## Crystals that contain palladium: net spin moment per atom and volume per atom

The table below lists the net spin moment per atom and volume per atom of 13 crystals that contain palladium, all calculated with PBE in GPAW.

| crystal | net moment per atom (μB) | volume per atom (Å³) |
|---|---|---|
| InAgPdRe (F-43m) | 0.590 | 17.31 |
| MnPdGe (P-62m) | 1.119 | 15.02 |
| CoPdPt (P3m1) | 0.869 | 14.23 |
| Fe2PdPt (P4/mmm) | 1.646 | 13.96 |
| Fe2PdPt (I4/mmm) | 1.669 | 13.96 |
| Fe2PdRh (P4/mmm) | 1.698 | 13.67 |
| Zn2FePd (P4/mmm) | 0.555 | 13.67 |
| Ni2PdPt (I4/mmm) | 0.547 | 13.31 |
| MnFeCoPd (Amm2) | 2.177 | 13.31 |
| Co2Pd (I4/mmm) | 1.252 | 12.54 |
| Co3Pd (C2/m) | 1.392 | 12.22 |
| CoNi2Pd (I4/mmm) | 0.872 | 12.13 |
| FePdB2 (Amm2) | 0.370 | 9.35 |

The net spin moment per atom and the volume per atom do not appear to be related in any clear way for these crystals.